**Computed elastic constant C33, minimum optical phonon frequency and density for crystals of three elements**

Calculations with MACE-MPA-0 in MACE gave the elastic constant C33, minimum optical phonon frequency and density of 12 crystals of three elements, which are listed in the table.

```
crystal   structure  C33 (GPa)  min. optical phonon at Γ (cm⁻¹)  density (g/cm³)
Pb5Te4Se       R-3m       57.5                               24             7.86
Ga6AsN5        P3m1      222.2                               45             5.93
HfNiSi4        R-3m      264.4                               96             6.23
PdPtTe2       P-3m1      147.5                               38            10.26
Ta3Ru5W2     P4/mmm      300.0                               32            15.07
TiMoN           R3m      381.2                              130             7.26
HfCrN2       P4/mmm      436.2                              116            10.35
Fe2NiCu        P3m1      267.3                               70             8.20
MnCr2B2      P4/mbm      351.9                              162             6.79
CoNi3Cu4        R3m      302.1                               47             8.92
KAsO2          R-3m      119.1                             -191             4.12
Cd5HgTe6       P3m1       58.5                               16             5.73
```

Where the elastic constant C33 was higher, the minimum optical phonon frequency was usually higher too. Ta3Ru5W2 (elastic constant C33 300.0 GPa, minimum optical phonon frequency 32 cm⁻¹) and Ga6AsN5 (elastic constant C33 222.2 GPa, minimum optical phonon frequency 45 cm⁻¹) did not fit: the crystal with the higher elastic constant C33 had the lower minimum optical phonon frequency. The table gave phonon frequencies in which negative values represented imaginary modes. These modes indicated an unstable structure in the form considered.